Crystals that contain gold: density of states near the Fermi level and formation energy

Using GPAW with PBEsol, we calculated the density of states near the Fermi level and formation energy of 7 crystals that contain gold. The table summarises these values. The mean atomic mass follows from the formula and does not depend on the calculations.

| crystal | structure | mean atomic mass (u) | DOS within 0.2 eV of the Fermi level (states/eV per atom) | formation energy (eV/atom) |
|---|---|---|---|---|
| LuYAu6 | R-3m | 180.71 | 0.415 | −0.67 |
| In2Au2Pd | P-3m1 | 146.00 | 0.370 | −0.23 |
| In2Au3Sb | C2/m | 157.05 | 0.357 | −0.06 |
| Cu2Au3Pd2Si3 | P2/m | 101.51 | 0.319 | −0.15 |
| SrMnAuAs2 | I-4m2 | 97.87 | 0.270 | −0.48 |
| AuBiSe2 | P3m1 | 140.97 | 0.253 | 0.02 |
| AuBiPI | R3m | 140.96 | 0.135 | −0.10 |

Crystals with a higher mean atomic mass mostly have a higher density of states near the Fermi level as well, although this is a tendency rather than a strict rule. Not every pair follows this. Although AuBiSe2 has a higher mean atomic mass than Cu2Au3Pd2Si3 (140.97 u against 101.51 u), its density of states near the Fermi level is lower (0.253 states/eV per atom against 0.319 states/eV per atom). The highest density of states near the Fermi level in the table belongs to LuYAu6 (0.415 states/eV per atom). The lowest density of states near the Fermi level belongs to AuBiPI (0.135 states/eV per atom). The mean atomic mass of AuBiSe2 (140.97 u) is close to that of AuBiPI (140.96 u). Their density of states near the Fermi level, however, is quite different, 0.253 states/eV per atom for AuBiSe2 and 0.135 states/eV per atom for AuBiPI.